# Table of electron affinity, ionisation energy and band gap for films that contain gallium

This table gives calculated electron affinity, ionisation energy and band gap for 11 films that contain gallium. The method is PW91, and the program is GPAW. The geometries are those obtained by relaxing each crystal with PBE.

| crystal | crystal structure | film | electron affinity (eV) | ionisation energy (eV) | band gap (eV) |
|---|---|---|---|---|---|
| Ga2S3(11-20) | R-3c | 6.2 Å | 5.04 | 6.2 | 1.18 |
| AgGaS2(110) | I-42d | 8.2 Å | 4.39 | 6.0 | 1.61 |
| GaN(110) | zinc blende | 4.8 Å | 4.40 | 5.6 | 1.22 |
| Al3Ga2As2P3(100) | Imm2 | 5.9 Å | 5.02 | 5.5 | 0.47 |
| Ga2AsP(110) | Pmc2_1 | 10.3 Å | 3.88 | 5.1 | 1.26 |
| Ga2SbP(11-20) | P3m1 | 6.2 Å | 4.65 | 5.1 | 0.42 |
| GaIn2As2P(100) | Imm2 | 6.3 Å | 4.51 | 5.0 | 0.54 |
| GaInAsP(010) | Pmc2_1 | 7.2 Å | 3.85 | 4.9 | 1.08 |
| Al2Ga3Sb5(11-20) | – | 9 Å, Sb at the surface | 3.78 | 4.6 | 0.78 |
| AlGa2Sb3(11-20) | P3m1 | 8.8 Å | 3.78 | 4.5 | 0.76 |
| CaGa2As2(11-20) | R-3m | 8.1 Å | 3.53 | 3.8 | 0.25 |

Crystals with a higher ionisation energy mostly have a larger electron affinity as well. Compare AgGaS2(110) with Ga2SbP(11-20): a higher ionisation energy for AgGaS2(110) (6.0 eV against 5.1 eV) comes with a smaller electron affinity (4.39 eV against 4.65 eV). The ionisation energy ranges from 3.8 eV for CaGa2As2(11-20) to 6.2 eV for Ga2S3(11-20).